Calculated electron affinity, ionisation energy, surface energy and minimum direct gap for films that contain nitrogen

In this section we compare 17 films that contain nitrogen. With PBEsol in VASP, we calculate their electron affinity, ionisation energy, surface energy and minimum direct gap, which the table lists.

<table>
<tr><th>crystal</th><th>crystal structure</th><th>film</th><th>electron affinity (eV)</th><th>ionisation energy (eV)</th><th>surface energy (J/m²)</th><th>minimum direct gap (eV)</th></tr>
<tr><td>Si2CN4(100)</td><td>Aea2</td><td>8.3 Å</td><td>2.95</td><td>6.5</td><td>1.327</td><td>3.69</td></tr>
<tr><td>LiSi2N3(110)</td><td>Cmc2_1</td><td>4.6 Å</td><td>2.00</td><td>5.3</td><td>1.795</td><td>3.48</td></tr>
<tr><td>Al3Ga2P4N(010)</td><td>Cm</td><td>3.7 Å</td><td>3.61</td><td>5.9</td><td>0.722</td><td>2.30</td></tr>
<tr><td>ScAl2Ga3N6(10-10)</td><td>P31m</td><td>9.7 Å</td><td>3.72</td><td>6.0</td><td>2.078</td><td>2.28</td></tr>
<tr><td>ScAlN2(11-20)</td><td>P3m1</td><td>8.3 Å</td><td>2.17</td><td>4.3</td><td>1.556</td><td>2.24</td></tr>
<tr><td>ScGaN2(001)</td><td>Fd-3m</td><td>4.4 Å</td><td>2.67</td><td>4.2</td><td>1.024</td><td>1.91</td></tr>
<tr><td>GaN(001)</td><td>rock salt</td><td>12.7 Å</td><td>4.57</td><td>4.7</td><td>1.063</td><td>1.64</td></tr>
<tr><td>Ga2PN(100)</td><td>Pmn2_1</td><td>5.2 Å</td><td>4.12</td><td>5.6</td><td>0.823</td><td>1.55</td></tr>
<tr><td>ZnSiN2(11-20)</td><td>R-3m</td><td>5.6 Å</td><td>4.24</td><td>5.4</td><td>1.687</td><td>1.12</td></tr>
<tr><td>Mg3BN3(110)</td><td>P4/mmm</td><td>6.5 Å</td><td>3.35</td><td>3.9</td><td>0.814</td><td>1.04</td></tr>
<tr><td>Sr2ZrHfN4(010)</td><td>C2/m</td><td>6.7 Å</td><td>1.74</td><td>2.7</td><td>1.469</td><td>1.00</td></tr>
<tr><td>YAlInN3(11-20)</td><td>P3m1</td><td>8.1 Å</td><td>3.12</td><td>4.0</td><td>1.804</td><td>0.98</td></tr>
<tr><td>AlB3PN3(010)</td><td>Cm</td><td>7.0 Å</td><td>4.21</td><td>5.1</td><td>1.179</td><td>0.88</td></tr>
<tr><td>In3As2N(100)</td><td>Imm2</td><td>8.0 Å</td><td>4.33</td><td>5.1</td><td>0.556</td><td>0.79</td></tr>
<tr><td>AlIn2N3(010)</td><td>Imm2</td><td>20.3 Å</td><td>4.62</td><td>5.2</td><td>1.656</td><td>0.63</td></tr>
<tr><td>YScAl2N4(11-20)</td><td>R-3m</td><td>4.7 Å</td><td>3.10</td><td>3.5</td><td>2.620</td><td>0.42</td></tr>
<tr><td>Sc2InN3(10-10)</td><td>P-3m1</td><td>14.0 Å</td><td>3.41</td><td>3.7</td><td>2.925</td><td>0.41</td></tr>
</table>

For this set of crystals, knowing the minimum direct gap tells us little about the surface energy. Of all the crystals here, Sc2InN3(10-10) shows the highest surface energy, at 2.925 J/m², while In3As2N(100) shows the lowest surface energy, at 0.556 J/m². With a minimum direct gap of 2.30 eV for Al3Ga2P4N(010) and 2.28 eV for ScAl2Ga3N6(10-10), the two crystals are almost equal in this respect, yet the surface energy is 0.722 J/m² for Al3Ga2P4N(010) and 2.078 J/m² for ScAl2Ga3N6(10-10). The mean surface energy is 2.041 J/m² for the 5 crystals that contain scandium, compared with 1.241 J/m² for the rest of the table.